Using VASP 6.6.1 with PBE, the defect formation energy and maximum shift of a host atom were computed for 13 point defects in crystals that contain tantalum. The table below summarises the results.

| crystal | crystal structure | defect | defect formation energy (eV) | max. shift of a host atom (Å) |
|---|---|---|---|---|
| ZrTaB2 | R-3m | Ta vacancy, cell of 27 atoms | 7.3 | 0.116 |
| LaTaO4 | P2_1/c | O vacancy (site 3 of 4), cell of 23 atoms | 6.3 | 0.168 |
| Zr2TaNbN4 | P-6m2 | C interstitial, cell of 33 atoms | 4.8 | 0.713 |
| ZrTa2C3 | Pmmm | C interstitial, cell of 25 atoms | 4.5 | 0.609 |
| Ta8C5 | R-3m | Ta vacancy (4-fold site), cell of 25 atoms | 4.2 | 0.086 |
| TaNb2Ru9 | P4/mmm | Ru vacancy (site 3 of 4), cell of 23 atoms | 2.4 | 0.084 |
| Ta5AuS | F-43m | Au vacancy, cell of 27 atoms | 2.2 | 0.159 |
| TaWB2 | R-3m | C interstitial, cell of 29 atoms | 2.2 | 0.386 |
| Ta2O5 | Pbam | H interstitial, cell of 29 atoms | 1.1 | 0.395 |
| TaRuN | P4/nmm | Ta vacancy, cell of 23 atoms | 1.0 | 0.244 |
| HfTa2C3 | P-3m1 | Ta-on-Hf antisite, cell of 24 atoms | 0.9 | 0.031 |
| TaNbO5 | Pmm2 | Nb-on-Ta antisite, cell of 28 atoms | 0.5 | 0.035 |
| TaSiC2 | P3m1 | Si-on-Ta antisite (site 3 of 3), cell of 36 atoms | 0.4 | 0.435 |

The largest maximum shift of a host atom in the table was that of the C interstitial in Zr2TaNbN4 (0.713 Å), and the smallest was that of the Ta-on-Hf antisite in HfTa2C3 (0.031 Å). No clear relation between the defect formation energy and the maximum shift of a host atom was apparent in this table. Splitting the table gave a mean maximum shift of a host atom of 0.479 Å for the 3 crystals that contain zirconium and of 0.202 Å for the others. Defect energies were computed for neutral defects, with atoms exchanged against the pure elements.